We calculate the effective electron mass and effective hole mass of 6 crystals that contain sulfur with LDA, running GPAW, and collect the results in this table. All structures use geometries that r2SCAN+D3(BJ) relaxed beforehand. Unlike the other columns, the mean atomic mass follows from the formula rather than from the calculations.

```
crystal    structure  mean atomic mass (u)  electron mass (mₑ)  hole mass (mₑ)
ZrHfSn2S8         Pm                  63.6               0.703           0.695
W4TeSe3S4         Pm                 102.3               0.468           0.835
Sn3Se4S2       P-3m1                  81.8               0.336           0.505
HgS             Pnma                 116.3               0.325           0.734
W3MoTe4S4         Pm                 107.2               0.528           1.199
HfS2       CdI2 type                  80.9               0.560           0.721
```

In most cases, a crystal whose mean atomic mass is higher also has a larger effective hole mass. Sn3Se4S2 and ZrHfSn2S8 run against this tendency: Sn3Se4S2 has the higher mean atomic mass (81.8 u against 63.6 u), yet its effective hole mass is smaller (0.505 mₑ against 0.695 mₑ). Sn3Se4S2 shows the smallest effective hole mass (0.505 mₑ), while W3MoTe4S4 shows the largest (1.199 mₑ).